# Computed lattice parameter c and mean nearest-neighbour distance for a set of crystals of space group R3m that contain nitrogen

The table lists the lattice parameter c and mean nearest-neighbour distance of 9 crystals of space group R3m that contain nitrogen, all calculated with PBE in ABINIT 10.8.3.

| crystal | c (Å) | mean nearest-neighbour distance (Å) |
|---|---|---|
| AlBN2 | 14.08 | 1.6505 |
| B2PN | 14.47 | 1.6934 |
| ScBN2 | 15.40 | 1.7075 |
| InBN2 | 15.63 | 1.7132 |
| GaInN2 | 16.74 | 2.0183 |
| Al2PN | 17.49 | 2.0403 |
| AlGaPN | 17.54 | 2.0504 |
| ScInN2 | 17.08 | 2.1234 |
| GaInAsN | 18.76 | 2.1582 |

Of all entries, GaInAsN shows the largest lattice parameter c and AlBN2 the smallest lattice parameter c. Crystals with a larger mean nearest-neighbour distance mostly have a larger lattice parameter c as well. Compare ScInN2 with Al2PN: a larger mean nearest-neighbour distance for ScInN2 (2.1234 Å against 2.0403 Å) comes with a smaller lattice parameter c (17.08 Å against 17.49 Å).